The values below are shear modulus and elastic constant C11 of 15 crystals of space group R3m, computed with PET-OMat-S as implemented in UPET. Some of these crystals exist only on paper, and calculations of this kind do not establish whether all of them can be made.

| crystal | shear modulus (GPa) | C11 (GPa) |
|---|---|---|
| TaSi6C7 | 130.25 | 427 |
| ZrTi2Nb2N5 | 123.89 | 417 |
| ZrVWC2 | 116.12 | 393 |
| CoRu3Mo3 | 92.05 | 391 |
| TaAlW5Mo | 90.67 | 385 |
| Ni2Cu4Pt | 70.37 | 304 |
| ZrNbSiB | 73.67 | 245 |
| Co2IrRuSi8 | 49.15 | 208 |
| CoNiPdPtSi8 | 34.95 | 198 |
| Al2B3Sb5 | 36.44 | 110 |
| Zn8TeSe7 | 26.63 | 96 |
| Ge7Sn3 | 26.95 | 83 |
| Mg5TeSeS3 | 17.31 | 74 |
| LiSnTeSe | 19.25 | 64 |
| Y2ZnP2Br2 | 11.31 | 61 |

As a tendency, the shear modulus grows with the elastic constant C11 across these crystals. Compare Ni2Cu4Pt and ZrNbSiB: the elastic constant C11 is 304 GPa for Ni2Cu4Pt and 245 GPa for ZrNbSiB, yet the shear modulus of Ni2Cu4Pt, 70.37 GPa, is lower than that of ZrNbSiB, 73.67 GPa.